Table of substitution energy, change in volume per atom and distance to the site's neighbours for gallium-doped crystals that contain germanium

The table lists the substitution energy, change in volume per atom and distance to the site's neighbours of 15 gallium-doped crystals that contain germanium. All values were calculated with PET-OMat-S in UPET 0.3.1.

| crystal | crystal structure | defect | substitution energy (eV) | change in volume (%) | mean distance to neighbours (Å) |
|---|---|---|---|---|---|
| Si3GeO8 | P-4 | Ga-doped, cell of 24 atoms | 5.555 | 1.763 | 1.84 |
| HfGeO4 | F-43m | Ga-doped, cell of 24 atoms | 7.331 | -9.996 | 1.85 |
| In2Ge2O7 | C2/m | Ga-doped, cell of 33 atoms | 1.363 | 0.259 | 1.85 |
| Ge3N4 | I-43d | Ga-doped, cell of 28 atoms | 0.262 | 0.891 | 1.93 |
| SiGe4SnN8 | C2/m | Ga-doped, cell of 28 atoms | 0.255 | 0.885 | 1.98 |
| Si9GeC4 | Cm | Ga-doped, cell of 28 atoms | 0.369 | 0.036 | 1.99 |
| Si3GeSn2N8 | Imm2 | Ga-doped, cell of 28 atoms | 1.565 | 2.533 | 2.01 |
| MgGeO3 | R-3 | Ga-doped, cell of 40 atoms | 3.187 | -0.734 | 2.07 |
| Si2GeC | P3m1 | Ga-doped, cell of 36 atoms | -0.839 | 0.667 | 2.20 |
| SiGeS4 | I-4 | Ga-doped, cell of 30 atoms | 0.855 | 1.515 | 2.29 |
| ZnCu2GeS4 | I-4 | Ga-doped, cell of 32 atoms | -0.876 | 0.072 | 2.30 |
| Ge9Sn | R3m | Ga-doped, cell of 40 atoms | -0.221 | -1.396 | 2.46 |
| CaNiGe | P4/nmm | Ga-doped, cell of 24 atoms | 0.304 | 0.525 | 2.47 |
| SiGe4Sn3 | P-43m | Ga-doped, cell of 32 atoms | -0.317 | 0.416 | 2.53 |
| TaGe2 | P6_222 | Ga-doped, cell of 27 atoms | -0.012 | -0.029 | 2.81 |

In change in volume per atom, Ga-doped Si3GeSn2N8 leads the table with 2.533 %. Ga-doped HfGeO4 comes last with -9.996 %. The table shows no clear relation between the distance to the site's neighbours and the change in volume per atom. With 1.84 Å and 1.85 Å, the distance to the site's neighbours of Ga-doped Si3GeO8 and Ga-doped HfGeO4 is nearly the same. The change in volume per atom of Ga-doped Si3GeO8 is 1.763 %, that of Ga-doped HfGeO4 is -9.996 %. The mean change in volume per atom is -2.177 % for the 4 crystals that contain oxygen. It is 0.556 % for the remaining ones. Defect energies refer to exchange of atoms with the pure elements. The defects are neutral.